### Densities of states near the Fermi level in crystals that contain platinum, calculated values

AM05 calculations in Quantum ESPRESSO supply the densities of states near the Fermi level for the 7 crystals that contain platinum of this table. All structures come from an earlier relaxation with PBEsol. Mean atomic masses come from the chemical formulas, not from the calculations.

| crystal | DOS within 0.2 eV of the Fermi level (states/eV per atom) | mean atomic mass (u) |
|---|---|---|
| Mn3Ni2PtSb3 (P3m1) | 0.25 | 93.6 |
| Fe2Ni3Pt3 (P-4m2) | 0.83 | 109.1 |
| PdPt3Ir2Si3 (Amm2) | 0.42 | 128.9 |
| PtRu2 (Immm) | 0.77 | 132.4 |
| Fe3Pt5 (Pm) | 0.92 | 142.9 |
| FePt3 (Cu3Au type) | 1.18 | 160.3 |
| ZnPt3 (Cu3Au type) | 0.90 | 162.7 |

- Where the density of states near the Fermi level is higher, the mean atomic mass is usually higher as well.
- Compared with PdPt3Ir2Si3, Fe2Ni3Pt3 has the higher density of states near the Fermi level (0.83 states/eV per atom against 0.42 states/eV per atom) and still the lower mean atomic mass (109.1 u against 128.9 u).
- Crystals that contain iron, 3 in number, average 0.98 states/eV per atom in density of states near the Fermi level. The remaining ones average 0.58 states/eV per atom.
- The density of states near the Fermi level ranges from 0.25 states/eV per atom for Mn3Ni2PtSb3 to 1.18 states/eV per atom for FePt3.